For 10 crystals that contain oxygen I calculated the minimum direct gaps with LDA, running the calculations in GPAW. The results are in the table that follows. Before these calculations, I relaxed the crystal structures with r2SCAN. The mean atomic mass is not a result of the calculations. It follows from the formula.

| crystal | structure | mean atomic mass (u) | minimum direct gap (eV) |
|---|---|---|---|
| MgSb2O6 | P-42_1m | 40.4 | 0.252 |
| YOF | half-Heusler | 41.3 | 5.695 |
| MgCdO2 | R3m | 42.2 | 0.689 |
| Zr3HfO8 | P1 | 48.3 | 3.976 |
| LuScO3 | R-3c | 53.6 | 2.877 |
| YTaO4 | C2/c | 55.6 | 4.125 |
| WO3 | P-42_1m | 58.0 | 1.117 |
| LaCuO2 | R-3m | 58.6 | 2.477 |
| HfWO5 | I4mm | 63.2 | 1.422 |
| Ba3PtO4 | I4/mmm | 83.9 | 1.699 |

Of all the crystals here, YOF has the largest minimum direct gap (5.695 eV), while MgSb2O6 has the smallest (0.252 eV). The minimum direct gap and the mean atomic mass do not appear to be related in any clear way here.